Using MACE-MPA-0 in MACE 0.3.16, we calculated the formation energy and maximum zone-centre phonon frequency without LO shift of 9 crystals of space group P-6m2, and the results are collected in the table below.

| crystal | formation energy (eV/atom) | max. phonon at Γ, no LO shift (cm⁻¹) |
|---|---|---|
| FeBC | 0.2294 | 780.2 |
| Pt7Si4 | -0.4400 | 393.6 |
| Mg4CuAs3 | -0.2502 | 336.8 |
| Al9Ni | -0.0776 | 306.7 |
| BaSrGe2S6 | -0.8930 | 303.4 |
| Cu4As2Se | 0.2000 | 290.3 |
| Nb2AsP | -0.8482 | 269.5 |
| GaInNi2Cu2 | -0.0571 | 258.3 |
| Ti6CoCu | -0.0278 | 245.5 |

Of all the crystals here, FeBC has the highest maximum zone-centre phonon frequency without LO shift, at 780.2 cm⁻¹, and Ti6CoCu the lowest maximum zone-centre phonon frequency without LO shift, at 245.5 cm⁻¹. Plotting the formation energy against the maximum zone-centre phonon frequency without LO shift for these crystals would give a scatter with no clear trend. Al9Ni and BaSrGe2S6 have almost the same maximum zone-centre phonon frequency without LO shift, 306.7 cm⁻¹ and 303.4 cm⁻¹, yet their formation energy differs clearly: -0.0776 eV/atom against -0.8930 eV/atom.